### Table of volumes per atom for crystals of space group Pm-3m

Calculations with PBE in VASP yield the volumes per atom of the 9 crystals of space group Pm-3m in the table. Only the mean atomic mass is taken directly from the formula.

```
crystal  mean atomic mass (u)  volume per atom (Å³)
Mg3H2                   14.99                  16.3
TiGe4                   67.68                  23.6
Y3VCo                   75.32                  27.4
Cu3AuH                  77.72                  11.3
Zr4Cl                   80.07                  22.6
Cu3Sn2                  85.61                  22.9
Ta3GaC3                 92.66                  12.5
Hf3B2                  111.42                  17.4
Cd2Te3                 121.52                  35.9
```

Of the crystals listed, Cd2Te3 has the largest volume per atom, at 35.9 Å³, and Cu3AuH the smallest volume per atom, at 11.3 Å³. No evident pattern links the mean atomic mass to the volume per atom among these crystals.